Results for films that contain nickel: surface energy and mean nearest-neighbour distance

This table collects the surface energy and mean nearest-neighbour distance of 14 films that contain nickel. The values come from PET-MAD-S 1.6 calculations carried out in UPET.

```
crystal,crystal structure,film,surface energy (J/m²),mean nearest-neighbour distance (Å)
TiNiSi2(100),Pmn2_1,9.5 Å,1.6,2.380
TiNiGe(001),Pnma,10.5 Å,2.5,2.427
La2InNi2(100),P4/mbm,3.8 Å,1.0,2.516
Ni3Sn(0001),P6_3/mmc,4.3 Å,1.6,2.468
FeNiB2(100),Pmn2_1,9.2 Å,3.1,1.924
AlNi(110),CsCl type,16.4 Å,1.6,2.452
TiGaNiRu(110),P4mm,4.3 Å,1.8,2.441
NiSi(001),P2_13,6.7 Å,1.0,2.309
NiCu(101),P4/mmm,12.0 Å,2.0,2.446
NiCu5(100),C2/m,4.1 Å,1.7,2.437
Ni3S2(0001),R32,4.7 Å,1.4,2.177
NiS(10-10),NiAs type,5.9 Å,0.4,2.299
KNi2Se2(100),I4/mmm,7.8 Å,0.3,2.531
Sc2InNi2(100),P4/mbm,3.5 Å,1.6,2.467
```

The largest mean nearest-neighbour distance in the table belongs to KNi2Se2(100) (2.531 Å), the smallest to FeNiB2(100) (1.924 Å). Knowing the mean nearest-neighbour distance of a crystal in this table says little about its surface energy.